### Table of band gaps for crystals of space group F-43m that contain silicon

The table lists band gaps for 6 crystals of space group F-43m that contain silicon, calculated with LDA (VWN) in FLEUR. Structural relaxation was performed separately, with PBEsol. Unlike the other quantities, the mean atomic mass requires no calculation of the crystal. It is fixed by the formula.

```
crystal,mean atomic mass (u),band gap (eV)
MnCoRuSi,60.8,0.000
MnCoIrSi,83.5,0.000
Mg4SiPbO8,32.9,1.681
HfSi5N8,30.8,3.156
Si5GeN8,23.2,3.401
Mg4SiGeO8,23.3,3.864
```

A larger band gap is mostly accompanied by a lower mean atomic mass. Compare Mg4SiGeO8 (band gap 3.864 eV, mean atomic mass 23.3 u) with Si5GeN8 (band gap 3.401 eV, mean atomic mass 23.2 u). Here the crystal with the larger band gap has the higher mean atomic mass.